Band gap, lattice parameter a and maximum zone-centre phonon frequency without LO shift for a set of crystals of space group P-43m

For each of 6 crystals of space group P-43m, the table shows the band gap, lattice parameter a and maximum zone-centre phonon frequency without LO shift. These figures were computed with rev-vdW-DF2, using VASP 6.6.1.

```json
[
  {"crystal": "ZrI4", "band gap (eV)": 2.392, "a (Å)": 6.15, "max. phonon at Γ, no LO shift (cm⁻¹)": 244},
  {"crystal": "SnI4", "band gap (eV)": 0.478, "a (Å)": 6.07, "max. phonon at Γ, no LO shift (cm⁻¹)": 191},
  {"crystal": "SiI4", "band gap (eV)": 1.428, "a (Å)": 6.00, "max. phonon at Γ, no LO shift (cm⁻¹)": 368},
  {"crystal": "GeI4", "band gap (eV)": 0.537, "a (Å)": 6.00, "max. phonon at Γ, no LO shift (cm⁻¹)": 230},
  {"crystal": "Ga4As", "band gap (eV)": 0.000, "a (Å)": 4.80, "max. phonon at Γ, no LO shift (cm⁻¹)": 239},
  {"crystal": "Ga4C", "band gap (eV)": 0.000, "a (Å)": 4.34, "max. phonon at Γ, no LO shift (cm⁻¹)": 436}
]
```

Replacing one element by the next one down its group lowers the band gap each time: SiI4 1.428 eV, GeI4 0.537 eV, SnI4 0.478 eV. Where the band gap is larger, the lattice parameter a is mostly larger too. Compare SiI4 with SnI4. With 1.428 eV against 0.478 eV, SiI4 has the larger band gap. Its lattice parameter a, however, is smaller, at 6.00 Å against 6.07 Å.